Gap between filled and empty levels and change in volume per atom of point defects in crystals that contain iron

The table below lists gap between filled and empty levels and change in volume per atom for 11 point defects in crystals that contain iron, all calculated with r2SCAN in VASP.

```
crystal    crystal structure                      defect  gap between filled and empty levels (eV)  change in volume (%)
Na4FeO4                  P-1                    6.25% Mg                                      0.58                  -1.1
AlFeBi2O6                 R3  Sn-doped, cell of 40 atoms                                      0.14                  -1.0
KFeSe2                  C2/c  Mn-doped, cell of 32 atoms                                      0.06                   0.7
NbFeSb          half-Heusler  Pb-doped, cell of 24 atoms                                      0.00                   0.8
FeSi                   P2_13  Ge-doped, cell of 32 atoms                                      0.31                   0.8
NaFeO2                  C2/m  Ag-doped, cell of 32 atoms                                      0.52                   1.5
FeS2                    Pnnm  Cl-doped, cell of 24 atoms                                      0.50                   1.8
FeNiSb                   R3m  Au-doped, cell of 24 atoms                                      0.00                   3.2
BiFeO3                   R3c  Pb-doped, cell of 30 atoms                                      0.51                   5.7
LaFe2BiO6                 R3  Pb-doped, cell of 30 atoms                                      0.42                   6.2
CaMgFeH6               F-43m  In-doped, cell of 36 atoms                                      0.00                   8.1
```

The change in volume per atom ranges from -1.1 % for Na4FeO4 with 6.25% Mg to 8.1 % for In-doped CaMgFeH6. The gap between filled and empty levels gives little guide to the change in volume per atom here. Ag-doped NaFeO2 and Pb-doped BiFeO3 have nearly the same gap between filled and empty levels, 0.52 eV and 0.51 eV, but clearly different changes in volume per atom, 1.5 % and 5.7 %.